This record gives calculated minimum direct gaps for 6 crystals that contain sulfur. The calculations were run in ABINIT 10.8.3 with PBE. No calculation was needed for the mean atomic mass, which followed from the formula.

| crystal | structure | minimum direct gap (eV) | mean atomic mass (u) |
|---|---|---|---|
| Al4InCuS8 | R3m | 1.037 | 38.8 |
| YCuS2 | I-42d | 1.599 | 54.1 |
| Zn2CdS3 | P3m1 | 1.374 | 56.6 |
| KAuS5 | Ibam | 1.770 | 56.6 |
| BaMgTeS | R3m | 1.793 | 80.3 |
| ZnPb3S4 | R-3m | 0.505 | 101.9 |

The minimum direct gap ranged from 0.505 eV for ZnPb3S4 to 1.793 eV for BaMgTeS. Across these crystals, the mean atomic mass gave no useful indication of the minimum direct gap.